Table of density and volume per atom for crystals of space group Immm

For 9 crystals of space group Immm, the density and volume per atom were calculated with LAK using VASP 6.6.1. The results are given in the table below. The mean atomic mass in the table was obtained from the chemical formula and was not a result of the calculations.

```
crystal   mean atomic mass (u)  density (g/cm³)  volume per atom (Å³)
CoNi2Si6                 38.31            4.921                12.928
ScAl2N3                  23.49            4.099                 9.516
YSc4N5                   33.88            4.541                12.387
ScGa2N3                  37.74            6.040                10.376
Y2ScN3                   44.13            5.253                13.950
TiMo3                    83.93            8.522                16.355
NbMo3                    95.19            9.356                16.894
Zr2NbO6                  41.26            6.133                11.172
ScIn2N3                  52.77            6.959                12.591
```

- With 16.894 Å³, NbMo3 showed the largest volume per atom of all entries. At the other end, the volume per atom of ScAl2N3 was 9.516 Å³.
- When the crystals were compared pairwise, the one with the larger volume per atom usually also had the higher mean atomic mass.
- For CoNi2Si6 and Zr2NbO6, the relation was reversed: CoNi2Si6 had the larger volume per atom (12.928 Å³, compared with 11.172 Å³), yet its mean atomic mass (38.31 u) was lower than that of Zr2NbO6 (41.26 u).
- Averaged over the 5 crystals that contain scandium, the volume per atom was 11.764 Å³, whereas the average over the rest was 14.337 Å³.
- Moving down the group gave a continuous increase in the volume per atom (ScAl2N3 9.516 Å³, ScGa2N3 10.376 Å³, ScIn2N3 12.591 Å³).